This report covers 11 crystals that contain magnesium. Their effective hole mass and band gap were obtained from LDA calculations carried out with CP2K. We did not relax the structures with the same method. They had been relaxed with PBEsol before these calculations. The mean atomic mass is not a calculated property here. It is taken straight from the composition given by the formula.

```
crystal       structure  mean atomic mass (u)  hole mass (mₑ)  band gap (eV)
MgCr4CdSe8        F-43m                 69.75           1.647          0.367
CaMgCdSb2          P3m1                 84.06           0.163          0.538
Ca2Mg3CdSb4          Cm                 75.25           0.185          0.575
MgZnHgTe3          Imm2                112.18           0.152          0.684
MgZn7Cd2Te10         Pm                 99.14           0.228          0.944
MgCdGeSnO6           R3                 42.40           2.231          1.874
La2MgO4          I4/mmm                 52.30           1.798          2.300
Mg4Si2GeSnN8         P1                 28.55           1.719          2.920
MgScGaO4            R3m                 29.00           1.405          3.141
MgTlCl3        P6_3/mmc                 67.01           1.636          4.059
CsMg2TlCl6        P-6m2                 59.86           1.625          4.230
```

The mean atomic mass and the effective hole mass broadly run against each other here. Where the mean atomic mass is higher, the effective hole mass is mostly smaller. An example that breaks the trend is MgCr4CdSe8, which has a higher mean atomic mass than MgScGaO4 (69.75 u and 29.00 u) but an effective hole mass that is larger (1.647 mₑ and 1.405 mₑ). MgCdGeSnO6 has the largest effective hole mass in the table, at 2.231 mₑ, and MgZnHgTe3 has the smallest effective hole mass, at 0.152 mₑ.

As a rule, LDA underestimates band gaps compared with measurement.